# The energy above the bulk and mean nearest-neighbour distance of sheets that contain tellurium

The energy above the bulk and mean nearest-neighbour distance of 7 sheets that contain tellurium were computed with optB86b-vdW. VASP 6.6.1 was used for all runs, and the table shows the results.

```
crystal              form  energy above the bulk (J/m²)  mean nearest-neighbour distance (Å)
InBiTeSe2        3 layers                         0.356                                 2.89
GeBi2Te4         2 layers                         0.375                                 3.04
HfTeSe           3 layers                         0.385                                 2.74
Sc2Te2Se         2 layers                         0.397                                 2.83
WTe2         single layer                         0.415                                 2.73
GeSb2Te2Se2  single layer                         0.427                                 2.87
WTeS         single layer                         0.496                                 2.53
```

The energy above the bulk and the mean nearest-neighbour distance tend to move in opposite directions. A higher energy above the bulk usually comes with a smaller mean nearest-neighbour distance. Compare GeSb2Te2Se2 with HfTeSe. The energy above the bulk is 0.427 J/m² for GeSb2Te2Se2 and 0.385 J/m² for HfTeSe. The mean nearest-neighbour distance is 2.87 Å for GeSb2Te2Se2 and 2.74 Å for HfTeSe, so it is larger for the crystal with the higher energy above the bulk. Of all crystals in the table, GeBi2Te4 has the largest mean nearest-neighbour distance and WTeS the smallest.